**Crystals of space group P31m that contain oxygen: formation energy, lattice parameter c, mean nearest-neighbour distance and band gap**

We run r2SCAN calculations in VASP on 10 crystals of space group P31m that contain oxygen and collect their formation energy, lattice parameter c, mean nearest-neighbour distance and band gap in the table below.

| crystal | formation energy (eV/atom) | c (Å) | mean nearest-neighbour distance (Å) | band gap (eV) |
|---|---|---|---|---|
| Lu2Y3AlO9 | −3.7460 | 5.9894 | 2.059 | 4.98 |
| LuY3Al2O9 | −3.5787 | 6.3507 | 2.013 | 4.68 |
| MgZn2Cd3O6 | −1.5784 | 5.6498 | 2.020 | 0.75 |
| MgCd5O6 | −1.4697 | 5.6266 | 2.103 | 0.61 |
| Zn6Te5O | −0.6517 | 6.7483 | 2.361 | 0.44 |
| ZnCd5O6 | −1.2575 | 5.6241 | 2.105 | 0.21 |
| Cd5NiO6 | −1.1054 | 5.5583 | 2.077 | 0.00 |
| MgCd3Cu2O6 | −1.1656 | 5.4942 | 2.004 | 0.00 |
| MgCd3Co2O6 | −1.3965 | 5.6323 | 2.014 | 0.00 |
| Cd5CuO6 | −1.0471 | 5.3764 | 2.093 | 0.00 |

Of all these crystals, Cd5CuO6 shows the smallest lattice parameter c at 5.3764 Å, while Zn6Te5O reaches 6.7483 Å, the largest lattice parameter c here. The table shows a clear tendency. Crystals whose lattice parameter c is larger mostly have a band gap that is larger too. Compare Zn6Te5O with Lu2Y3AlO9. With 6.7483 Å against 5.9894 Å, Zn6Te5O has the larger lattice parameter c, yet its band gap of 0.44 eV comes out smaller than the 4.98 eV we find for Lu2Y3AlO9. We get a mean lattice parameter c of 5.5660 Å for the 7 crystals that contain cadmium and 6.3628 Å for all the others.